**Calculated effective hole mass and formation energy of crystals that contain selenium**

We calculated the effective hole mass and formation energy of 9 crystals that contain selenium with PBE+D3(BJ). The calculations used VASP 6.6.1. The table gives the results.

\begin{tabular}{lrr}
\hline
crystal & hole mass (mₑ) & formation energy (eV/atom) \\
\hline
GaIn3Se4 (P2\_1/m) & 0.1 & -0.48 \\
Ga3In9TeSe9S2 (P31m) & 0.1 & -0.48 \\
Ga2In2Se3S (Cm) & 0.2 & -0.53 \\
GaIn3Se2S2 (Pm) & 0.2 & -0.54 \\
Ga4Se3S (Pm) & 0.3 & -0.59 \\
Al2Se2BrCl (Pmm2) & 0.5 & -1.08 \\
ZrSn2SeS5 (P3m1) & 0.6 & -0.87 \\
WMo2Se2S4 (Cm) & 0.7 & -0.87 \\
Mo4Se3S5 (Pm) & 0.8 & -0.88 \\
\hline
\end{tabular}

Formation energy and effective hole mass mostly run in opposite directions. A higher formation energy usually comes with a smaller effective hole mass. An exception is WMo2Se2S4. Its formation energy of -0.87 eV/atom is higher than the -1.08 eV/atom of Al2Se2BrCl. Its effective hole mass of 0.7 mₑ is larger than the 0.5 mₑ of Al2Se2BrCl. The 5 crystals that contain gallium have a mean formation energy of -0.52 eV/atom. The others have a mean of -0.93 eV/atom.